Table of ionisation energy and effective hole mass for single layers that contain sulfur

Calculations with PBE in CP2K yield the ionisation energy and effective hole mass of 6 single layers that contain sulfur, which the table collects. Relaxation of the crystal structures had been done with LDA before the present calculations.

```
crystal     ionisation energy (eV)  hole mass (mₑ)
SnSeS                          6.1            0.44
Sn2Se3S                        6.1            0.37
HfSeS                          5.9            0.20
ZrSeS                          5.9            0.20
Zr2Se3S                        5.6            0.17
Sb8TeSe6S5                     5.2            0.59
```

The effective hole mass ranges from 0.17 mₑ for Zr2Se3S to 0.59 mₑ for Sb8TeSe6S5. In this table, the effective hole mass and the ionisation energy are not related in any clear way.